The table lists the surface energy and work function of 11 films that contain nitrogen, as calculated with PBEsol in VASP.

```
crystal,crystal structure,film,surface energy (J/m²),work function (eV)
ZrTiN2(010),Pmmn,4.4 Å,1.53,2.66
ZrAlMoN3(110),I4mm,4.3 Å,1.38,3.17
Sc4AlN5(100),C2/m,13.5 Å,3.59,3.26
ScN(001),rock salt,13.5 Å,1.35,3.58
ZrHf3N4(010),C2/m,4.8 Å,3.10,3.59
ZrHfN2(100),Pmmn,9.4 Å,2.83,3.85
YSc2In3N6(100),C2/m,4.9 Å,2.31,4.23
WMoN(110),I4_1md,7.5 Å,3.03,4.34
InAlN2(11-20),R-3m,4.6 Å,2.21,4.54
B2PN(11-20),R3m,13.0 Å,0.54,4.65
Re3N(11-20),P-6m2,5.6 Å,3.95,4.70
```

- The surface energy does not follow the work function in any clear way here.
- For B2PN(11-20) and Re3N(11-20), the work functions of 4.65 eV and 4.70 eV are close, whereas the surface energies, 0.54 J/m² and 3.95 J/m², are not.
- Among the crystals, 4 contain zirconium. Their mean work function is 3.32 eV, against 4.19 eV for the remainder.